**Computed longitudinal speed of sound and bulk modulus of selected crystals of space group R3m**

Listed here are 8 crystals of space group R3m together with their longitudinal speed of sound and bulk modulus. The values come from PET-OMat-S calculations run in UPET.

| crystal | longitudinal speed of sound (km/s) | bulk modulus (GPa) |
|---|---|---|
| Si4SnC5 | 9.60 | 179 |
| Nb4WCN4 | 6.71 | 293 |
| WSiC2 | 6.21 | 216 |
| VGaGeC | 4.89 | 98 |
| Ga7Sb3P4 | 4.66 | 57 |
| Ga5SbAs4 | 4.49 | 55 |
| Hf2GeSn | 3.30 | 84 |
| LiIn3Pt2 | 3.17 | 75 |

The bulk modulus is highest for Nb4WCN4 and lowest for Ga5SbAs4, with values of 293 GPa and 55 GPa. As a rule, the bulk modulus is higher where the longitudinal speed of sound is higher, though the trend is not strict. The trend does not hold for Ga7Sb3P4 and Hf2GeSn. Although Ga7Sb3P4 has a higher longitudinal speed of sound (4.66 km/s versus 3.30 km/s), its bulk modulus is lower, at 57 GPa compared with 84 GPa.